Point defects in crystals that contain zirconium: maximum shift of a host atom and outward shift of the neighbours

Here are 8 point defects in crystals that contain zirconium, each with its maximum shift of a host atom and outward shift of the neighbours. The numbers come from calculations with CHGNet 0.3.0, run in the chgnet package.

| crystal | crystal structure | defect | max. shift of a host atom (Å) | mean outward shift of neighbours (Å) |
|---|---|---|---|---|
| ZrHf2Se3S3 | – | S vacancy (next to 1 Hf and 2 Zr), sheet, cell of 26 atoms | 0.23 | 0.2 |
| ZrSi5C6 | R3 | Si vacancy (site 3 of 3), cell of 23 atoms | 0.14 | 0.1 |
| ZrVF6 | Fm-3m | V vacancy, cell of 31 atoms | 0.13 | 0.1 |
| ZrHfO4 | P-4m2 | O vacancy (next to 2 Hf), cell of 23 atoms | 0.29 | 0.1 |
| ZrHfTi2N2 | Cmmm | Zr vacancy, cell of 23 atoms | 0.09 | 0.1 |
| Zr2HfTiSi4 | Pm | Zr-on-Ti antisite, cell of 32 atoms | 0.07 | 0.1 |
| Ba2ZrHfO6 | P4/mmm | Hf-on-Zr antisite, cell of 40 atoms | 0.02 | 0.0 |
| Zr3HfO8 | Amm2 | Hf-on-Zr antisite (site 2 of 2), cell of 24 atoms | 0.05 | 0.0 |

In most cases, the crystals with the larger maximum shift of a host atom also show the larger outward shift of the neighbours. Compare the O vacancy in ZrHfO4 with the S vacancy in ZrHf2Se3S3. The maximum shift of a host atom is 0.29 Å for the O vacancy in ZrHfO4 and 0.23 Å for the S vacancy in ZrHf2Se3S3. The outward shift of the neighbours is 0.1 Å for the O vacancy in ZrHfO4 and 0.2 Å for the S vacancy in ZrHf2Se3S3. So the O vacancy in ZrHfO4 has the larger maximum shift of a host atom but the smaller outward shift of the neighbours. The maximum shift of a host atom spans a range from 0.02 Å for the Hf-on-Zr antisite in Ba2ZrHfO6 to 0.29 Å for the O vacancy in ZrHfO4.